We calculated the Fermi velocities of 12 crystals that contain platinum with PBEsol, using GPAW. The results are collected in the table. Before these calculations, all structures had already been relaxed with r2SCAN. The mean atomic mass in the table was taken from the formula, not calculated.

```
crystal,structure,mean Fermi velocity (×10⁵ m/s),mean atomic mass (u)
Pt3Sn,Cu3Au type,3.08,176
PtSi,wurtzite,9.32,112
PtS,wurtzite,4.27,114
InPt3,Cu3Au type,3.86,175
Al2Pt,antifluorite,10.02,83
PtSi,zinc blende,9.60,112
PtBi2,CdI2 type,8.29,204
PtSi,NiAs type,8.99,112
PtS,zinc blende,6.04,114
PtS,rock salt,10.42,114
PtSi,CsCl type,9.93,112
TaPtIrW,Pmm2,4.16,188
```

The mean atomic mass and the Fermi velocity mostly moved in opposite directions: where the mean atomic mass was higher, the Fermi velocity was usually lower. An exception to this was found in PtS (rock salt) compared with PtSi (wurtzite): 114 u against 112 u for the mean atomic mass, which is higher for PtS (rock salt), but 10.42 ×10⁵ m/s against 9.32 ×10⁵ m/s for the Fermi velocity, which is higher for PtS (rock salt).